# Table of Debye temperature, maximum zone-centre phonon frequency without LO shift and volume per atom for crystals that contain tantalum

The table holds Debye temperature, maximum zone-centre phonon frequency without LO shift and volume per atom for 12 crystals that contain tantalum. The values come from HSE06 calculations run in the unnamed plane-wave code.

```
crystal	structure	elastic Debye temperature (K)	max. phonon at Γ, no LO shift (cm⁻¹)	volume per atom (Å³)
HfTa3C4	Pmmm	600.49	702	11.3
Sc2TaNbO8	P2	537.32	839	11.6
ZrTaN2	Pmma	594.91	675	11.1
TaW2Mo	Heusler	360.02	230	16.2
TaCu2	P6/mmm	364.82	242	13.7
TaNbN	P4/nmm	443.27	591	13.0
HfTa3CN3	Pm-3m	506.44	602	10.9
HfTa2SiC4	P3m1	376.37	725	13.5
TaCrN	P4/nmm	604.15	611	10.9
La2TaN3O	Immm	478.80	658	14.7
TaMo7	P4/mmm	457.29	267	15.7
TaV3C4	Pm-3m	854.24	791	9.4
```

Where the Debye temperature is higher, the volume per atom is mostly smaller. HfTa3C4 and HfTa3CN3 do not fit. The Debye temperature is higher for HfTa3C4 (600.49 K against 506.44 K), while the volume per atom of HfTa3C4 is larger (11.3 Å³ against 10.9 Å³). Of all entries, TaV3C4 has the highest Debye temperature, at 854.24 K, and TaW2Mo the lowest, at 360.02 K.